### Table of maximum atomic spin moment, change in volume per atom, distance to the site's neighbours and maximum gap near the Fermi level for point defects in crystals that contain silicon

Calculated maximum atomic spin moment, change in volume per atom, distance to the site's neighbours and maximum gap near the Fermi level of 7 point defects in crystals that contain silicon. Method PBE, program VASP 6.6.1.

\begin{tabular}{lrrrrrr}
\hline
crystal & crystal structure & defect & max. spin moment of an atom (μB) & change in volume (\%) & mean distance to neighbours (Å) & max. gap near the Fermi level (eV) \\
\hline
SiC & P6\_3mc & 16.7\% Sb & 0.36 & 18.24 & 2.39 & 0.6 \\
SiGeN2O & Cm & 16.7\% Bi & 0.26 & 2.80 & 2.18 & 2.2 \\
SiGeO4 & Pnc2 & Ga-doped, cell of 24 atoms & 0.13 & 1.35 & 1.97 & 3.0 \\
Si3Ge3N8 & Pm & 12.5\% C & 0.35 & 2.77 & 1.84 & 1.6 \\
SiO2 & P4\_12\_12 & 12.5\% Ga & 0.12 & 4.35 & 1.83 & 5.1 \\
Hf3Si3N8 & R3 & 12.5\% C & 0.37 & 2.20 & 1.90 & 1.0 \\
HfSi2SnO8 & I-4m2 & Sb-doped, cell of 48 atoms & 0.28 & 0.80 & 2.26 & 1.3 \\
\hline
\end{tabular}

SiO2 with 12.5% Ga has the largest maximum gap near the Fermi level (5.1 eV), and SiC with 16.7% Sb has the smallest maximum gap near the Fermi level (0.6 eV). Maximum gap near the Fermi level tends to fall as maximum atomic spin moment rises in this table. An exception is Si3Ge3N8 with 12.5% C: its maximum atomic spin moment is larger than that of Sb-doped HfSi2SnO8 (0.35 μB against 0.28 μB), yet its maximum gap near the Fermi level is larger (1.6 eV against 1.3 eV). 4 crystals contain oxygen. Their mean maximum gap near the Fermi level is 2.9 eV, that of the others 1.1 eV.